# Calculated density and volume per atom of crystals of space group P6/mmm

Calculations with PBEsol in the unnamed plane-wave code gave the density and volume per atom listed here for 16 crystals of space group P6/mmm. The mean atomic mass is taken from the formula rather than from the calculations.

```
crystal  density (g/cm³)  volume per atom (Å³)  mean atomic mass (u)
Hg                 13.79                 24.16                 200.6
Co                  8.65                 11.31                  58.9
Rh                 12.30                 13.89                 102.9
Pd                 11.23                 15.74                 106.4
Sb                  7.64                 26.46                 121.8
RbAu5              13.91                 21.29                 178.4
Nb                  8.64                 17.86                  92.9
S                   2.32                 22.94                  32.1
Ge                  6.57                 18.36                  72.6
Cu                  9.16                 11.52                  63.5
CoBr                5.43                 21.23                  69.4
I                   5.39                 39.10                 126.9
YbB2                9.62                 11.20                  64.9
Ni                  9.24                 10.54                  58.7
Be                  1.87                  7.99                   9.0
Fe                  7.86                 11.80                  55.8
```

The largest volume per atom in the table belongs to I, at 39.10 Å³, and the smallest to Be, at 7.99 Å³. The mean atomic mass and the volume per atom tend to rise together: a higher mean atomic mass usually goes with a larger volume per atom. The tendency does not hold for Rh and S. Although the mean atomic mass of Rh, 102.9 u, is higher than that of S, 32.1 u, its volume per atom of 13.89 Å³ is smaller than the 22.94 Å³ of S.